For each of 9 crystals that contain titanium, density and effective hole mass are given. These were obtained with LDA+U, run in SIESTA.

```json
[
  {"crystal": "ZrHfTi6O16 (Pmmm)", "density (g/cm³)": 5.2, "hole mass (mₑ)": 1.9},
  {"crystal": "TiSiO4 (Pmmm)", "density (g/cm³)": 4.3, "hole mass (mₑ)": 1.8},
  {"crystal": "Mg2TiSnO6 (R3)", "density (g/cm³)": 4.8, "hole mass (mₑ)": 1.8},
  {"crystal": "MgTiO3 (R3c)", "density (g/cm³)": 4.0, "hole mass (mₑ)": 1.7},
  {"crystal": "Ca3Ti2SnO9 (Cmmm)", "density (g/cm³)": 4.5, "hole mass (mₑ)": 1.2},
  {"crystal": "HfTiGe2O6 (Amm2)", "density (g/cm³)": 6.2, "hole mass (mₑ)": 0.7},
  {"crystal": "ZrTiSnPbO6 (R3m)", "density (g/cm³)": 7.1, "hole mass (mₑ)": 0.6},
  {"crystal": "SrTiSnPbO6 (Pmmm)", "density (g/cm³)": 7.4, "hole mass (mₑ)": 0.6},
  {"crystal": "TiSnPb2O6 (Amm2)", "density (g/cm³)": 8.7, "hole mass (mₑ)": 0.6}
]
```

Of all entries, TiSnPb2O6 has the highest density (8.7 g/cm³) and MgTiO3 the lowest (4.0 g/cm³). Where the density is higher, the effective hole mass is usually smaller.

Against this trend, the effective hole mass of ZrHfTi6O16 (1.9 mₑ) is larger than that of MgTiO3 (1.7 mₑ), even though the density of ZrHfTi6O16 (5.2 g/cm³) is higher than that of MgTiO3 (4.0 g/cm³). Averaged over the 3 crystals that contain lead, the density is 7.7 g/cm³. Over the remaining crystals it is 4.8 g/cm³.